### Calculated band gaps of crystals that contain cadmium

We calculated the band gaps of 15 crystals that contain cadmium. The method was r2SCAN+D3(BJ), and the program was VASP. The crystal structures were relaxed beforehand with PBEsol. The calculations do not give the mean atomic mass. We obtain it from the formula.

```
crystal             band gap (eV)  mean atomic mass (u)
CsRbCd8As6 (P2/m)            0.00                    98
Cd3Se3O10 (P2_1)             3.76                    46
GaCdSbS4 (I-4)               0.94                    62
MgCdSeS (P3m1)               2.28                    62
CdHgTeS (P3m1)               0.00                   118
MgCdTe2 (P3m1)               1.93                    98
Cd2HgSeS2 (P3m1)             0.44                    95
CdPbTe2 (P3m1)               0.95                   144
SrCaCd4Sb4 (P-3m1)           0.46                   106
CsCd4As3 (R-3m)              0.00                   101
Cd4Se3S (Pm)                 1.20                    90
Cd4TeSe2S (Pm)               0.77                    96
CdTe (P6_3mc)                1.32                   120
Cd6Te2SeS3 (P3m1)            0.29                    92
Ga2CdSiO6 (P-6m2)            0.00                    38
```

No clear pattern connects the mean atomic mass with the band gap in this table.